**Calculated densities of states near the Fermi level of crystals that contain mercury**

The table lists densities of states near the Fermi level for 12 crystals that contain mercury, calculated with PBE in ABINIT 10.8.3. The mean atomic mass is derived from the formula alone.

| crystal | structure | mean atomic mass (u) | DOS within 0.2 eV of the Fermi level (states/eV per atom) |
|---|---|---|---|
| HgSn2Te2Se | P-3m1 | 129 | 0.372 |
| AuHg | NiAs type | 199 | 0.240 |
| Hg2TeS | R3m | 140 | 0.079 |
| HgIr3N | Pm-3m | 158 | 0.863 |
| Hg6AsP | P-6m2 | 164 | 0.422 |
| Zr4HgGeC2 | P-6m2 | 83 | 0.472 |
| Ca2Hg2SbAs | P4mm | 113 | 0.176 |
| ZnHgBiBr | P3m1 | 139 | 0.194 |
| HgSiBiN | P3m1 | 113 | 0.169 |
| AlInHg | half-Heusler | 114 | 0.374 |
| Ti2HgN2 | P4mm | 65 | 0.515 |
| ZnHgBiCl | P3m1 | 128 | 0.241 |

The mean atomic mass does not follow the density of states near the Fermi level in any clear way. For the 3 crystals that contain nitrogen, the mean density of states near the Fermi level comes to 0.516 states/eV per atom. The remaining crystals give 0.286 states/eV per atom.